Comparing Young's moduli among crystals of space group Pm

The following table gives calculated values for the Young's moduli of 15 crystals of space group Pm. The calculations were carried out in the unnamed plane-wave code with PBE+D3(BJ). Only the mean atomic mass is not a calculated quantity here, as it follows from the formula.

```
crystal       Young's modulus (GPa)  mean atomic mass (u)
CrMoSO5                        26.0                  32.5
In4TeSe2S                      36.5                  97.1
GaIn3Se4                       40.2                  91.3
GaIn3SeS3                      42.5                  73.7
GaIn3S4                        45.0                  67.8
TiSnSe2S2                      46.1                  64.8
InBi2SbTe4S2                   46.3                 122.9
Cd2Bi2BrClO4                   46.9                  82.2
GeSnSe2S2                      55.0                  68.9
SiGe2SnSe4S4                   56.1                  61.3
Bi4Se5S                        58.2                 126.3
ZrPtSe2S2                      63.3                  84.7
PtSnSe2S2                      70.8                  89.3
TiPtSe2S2                      72.0                  77.5
ReMoS4                         94.9                  68.4
```

Knowing the Young's modulus of a crystal in this table does not allow a reliable guess at its mean atomic mass. A similar Young's modulus does not imply a similar mean atomic mass, as InBi2SbTe4S2 (46.3 GPa, 122.9 u) and Cd2Bi2BrClO4 (46.9 GPa, 82.2 u) show.